Listed below are the calculated effective hole mass and band gap of 11 crystals of space group I4mm. The calculations were done with r2SCAN in VASP 6.6.1. All structures were taken from an earlier relaxation with PBEsol.

| crystal | hole mass (mₑ) | band gap (eV) |
|---|---|---|
| Sr3ZrHfO7 | 1.41 | 3.88 |
| Sr3HfSnO7 | 1.37 | 3.81 |
| RbKMnF4 | 1.23 | 2.36 |
| KNaMnF4 | 1.23 | 1.81 |
| KMnTlF4 | 1.24 | 1.71 |
| Ca4SbPO | 0.37 | 1.49 |
| YScInN3 | 0.41 | 1.06 |
| LuScInN3 | 0.37 | 0.82 |
| Na4Ag4Te2SeS | 0.29 | 0.66 |
| LaScInN3 | 0.48 | 0.46 |
| Cs2Au2I5Cl | 0.15 | 0.45 |

Among the crystals in the table, Sr3ZrHfO7 has the largest effective hole mass (1.41 mₑ) and Cs2Au2I5Cl has the smallest effective hole mass (0.15 mₑ). In most cases, a larger effective hole mass goes together with a larger band gap. The trend does not hold for LaScInN3 and Ca4SbPO. Although LaScInN3 has the larger effective hole mass of the two (0.48 mₑ against 0.37 mₑ), its band gap is smaller than that of Ca4SbPO (0.46 eV against 1.49 eV). The mean effective hole mass is 1.23 mₑ for the 3 crystals that contain fluorine and 0.61 mₑ for all other entries.